Crystals of space group R-3m: minimum optical phonon frequency and volume per atom

The following 13 crystals of space group R-3m were calculated with r2SCAN in the unnamed plane-wave code, and the table reports their minimum optical phonon frequency and volume per atom.

```
crystal   min. optical phonon at Γ (cm⁻¹)  volume per atom (Å³)
ThP2C                              -305.3                  17.0
Ge5SnN8                             127.2                  10.5
ScInTe2                              48.9                  30.8
Ta2Nb3                              109.4                  18.0
LiCoO2                              248.1                   7.9
YTaC2                               127.6                  13.2
K4PI                                 43.0                  44.3
InCu3O2                              62.0                  15.7
CuPdO2                              151.8                  11.1
Nb2W3                               154.3                  16.6
HfNbC2                              143.4                  11.8
Ba3Ta2O8                            -49.5                  17.5
NiCuO2                              147.6                  10.3
```

The volumes per atom range from 7.9 Å³ for LiCoO2 to 44.3 Å³ for K4PI. There is a general tendency for the minimum optical phonon frequency to decrease as the volume per atom increases, with some departures from it. The trend does not hold for Nb2W3 and Ge5SnN8. Although the volume per atom of Nb2W3 is larger (16.6 Å³ compared with 10.5 Å³), its minimum optical phonon frequency of 154.3 cm⁻¹ is higher than the 127.2 cm⁻¹ of Ge5SnN8.

Any negative frequency listed in the table above represents an imaginary mode. Its presence means that the structure, as given, is not stable.